Table of lattice parameter b, lattice parameter c, density of states near the Fermi level and mean nearest-neighbour distance for crystals of space group Pnnm that contain nitrogen

Listed below are the lattice parameter b, lattice parameter c, density of states near the Fermi level and mean nearest-neighbour distance of 6 crystals of space group Pnnm that contain nitrogen. All values were calculated with PBEsol in VASP.

| crystal | b (Å) | c (Å) | DOS within 0.2 eV of the Fermi level (states/eV per atom) | mean nearest-neighbour distance (Å) |
|---|---|---|---|---|
| Hf2CN | 5.48 | 3.166 | 0.3 | 2.2658 |
| Zr2CN | 5.56 | 3.211 | 0.4 | 2.2987 |
| HfMoN2 | 5.74 | 2.968 | 0.4 | 2.2164 |
| Hf2N | 5.42 | 3.208 | 0.4 | 2.2181 |
| Ti2CN | 5.14 | 2.963 | 0.5 | 2.1141 |
| Zr2N | 5.38 | 3.275 | 0.5 | 2.2497 |

The mean nearest-neighbour distance is largest for Zr2CN (2.2987 Å) and smallest for Ti2CN (2.1141 Å). A larger mean nearest-neighbour distance mostly goes with a larger lattice parameter c. Against this tendency, Hf2CN has a larger mean nearest-neighbour distance than Hf2N (2.2658 Å and 2.2181 Å) and still a smaller lattice parameter c (3.166 Å and 3.208 Å).